Density of states near the Fermi level and maximum shift of a host atom computed for carbon interstitials

The table lists density of states near the Fermi level and maximum shift of a host atom for 9 carbon interstitials, calculated with r2SCAN in the unnamed code.

| crystal | crystal structure | defect | DOS within 0.4 eV of the Fermi level (states/eV per atom) | max. shift of a host atom (Å) |
|---|---|---|---|---|
| Ti4TaC4 | I4/m | C interstitial, cell of 37 atoms | 0.288 | 0.1 |
| Cu | fcc | C interstitial, cell of 28 atoms | 0.306 | 0.1 |
| HfNbW2C3 | R3m | C interstitial, cell of 29 atoms | 0.318 | 0.1 |
| TiPdGe | P-62m | C interstitial, cell of 28 atoms | 0.534 | 0.2 |
| In5Ag2 | C2/m | C interstitial, cell of 29 atoms | 0.373 | 0.2 |
| TaC | rock salt | C interstitial, cell of 33 atoms | 0.272 | 0.3 |
| WMo8 | I4/mmm | C interstitial, cell of 28 atoms | 0.622 | 0.4 |
| CoTe2 | Pnnm | C interstitial, cell of 25 atoms | 0.669 | 0.4 |
| PaN | rock salt | C interstitial, cell of 33 atoms | 0.702 | 0.6 |

The highest density of states near the Fermi level in the table belongs to the C interstitial in PaN (0.702 states/eV per atom), the lowest to the C interstitial in TaC (0.272 states/eV per atom). Crystals with a larger maximum shift of a host atom mostly have a higher density of states near the Fermi level as well. The tendency does not hold for the C interstitial in TaC compared with the C interstitial in HfNbW2C3. Although the maximum shift of a host atom of the C interstitial in TaC is larger (0.3 Å against 0.1 Å), its density of states near the Fermi level, 0.272 states/eV per atom, is lower than the 0.318 states/eV per atom of the C interstitial in HfNbW2C3. Of the crystals in the table, 3 contain carbon. Their mean density of states near the Fermi level is 0.293 states/eV per atom, compared with 0.534 states/eV per atom for the others.